The table lists 14 films that contain silicon with their density of states near the Fermi level and work function. All values were calculated with LDA in VASP. The atomic positions and cells had been relaxed with PBEsol before these runs.

| crystal | crystal structure | film | DOS within 0.2 eV of the Fermi level (states/eV per atom) | work function (eV) |
|---|---|---|---|---|
| Ti3AlSi2(100) | – | 10 Å, Al at the surface | 0.708 | 3.582 |
| CoNiSi2(001) | P2_1 | 13.3 Å | 0.478 | 5.007 |
| MnCoSi(100) | Pnma | 11.2 Å | 0.918 | 4.381 |
| PtIrSiGe(010) | P2_1/m | 3.6 Å | 0.451 | 4.813 |
| TiNiSi2(100) | Pmn2_1 | 5.7 Å | 0.724 | 4.666 |
| NbSi2(0001) | P6_222 | 8.8 Å | 0.782 | 4.232 |
| HfTiSi3Ge(100) | – | 9 Å, Ge at the surface | 0.475 | 4.308 |
| RuSi(110) | CsCl type | 4.1 Å | 0.822 | 5.073 |
| CoSi2(111) | fluorite | 6.2 Å | 0.548 | 5.341 |
| Ti3V2Si10(001) | – | 11 Å, V at the surface | 0.612 | 4.316 |
| HfNiSiGe(100) | Pmn2_1 | 5.8 Å | 0.591 | 4.492 |
| Si3Ge3PbC(010) | Cm | 11.5 Å | 0.300 | 4.559 |
| Si2GeC(11-20) | P3m1 | 3.4 Å | 0.111 | 4.718 |
| TiCoSi(110) | – | 8 Å, Ti at the surface | 0.793 | 4.667 |

In this table, the density of states near the Fermi level and the work function show no clear relation. The density of states near the Fermi level ranges from 0.111 states/eV per atom for Si2GeC(11-20) to 0.918 states/eV per atom for MnCoSi(100).